### The band gaps of crystals that contain oxygen

GPAW 26.7.0 was used with LDA to calculate the band gaps of 13 crystals that contain oxygen. The table gives the results. The mean atomic mass was worked out from the formula. The calculations did not produce it.

| crystal | band gap (eV) | mean atomic mass (u) |
|---|---|---|
| Ba3SrTa2O9 (P-3m1) | 3.394 | 67.03 |
| Zr2HfO6 (P-3m1) | 3.391 | 50.77 |
| La2LuScO6 (P-6m2) | 3.108 | 59.37 |
| LaVO4 (I4_1/amd) | 3.049 | 42.31 |
| Hf3SnO8 (Amm2) | 3.048 | 65.18 |
| TeSO6 (R-3) | 1.674 | 31.96 |
| LiCoO2 (R-3m) | 0.955 | 24.47 |
| TaAgO3 (Fd-3m) | 0.754 | 67.36 |
| Sr2InSbO6 (P4/mmm) | 0.194 | 50.78 |
| VWO4 (Cmmm) | 0.000 | 49.80 |
| Sr2NbPbO6 (P4/mmm) | 0.000 | 57.13 |
| NbSnPb2O6 (P4/mmm) | 0.000 | 72.20 |
| Cs2Zn3N2O (P6/mmm) | 0.000 | 63.25 |

Ba3SrTa2O9 and TaAgO3 have nearly the same mean atomic mass, 67.03 u and 67.36 u. Their band gap differs clearly, 3.394 eV against 0.754 eV. Sorting by the mean atomic mass does not sort the band gap in any clear way.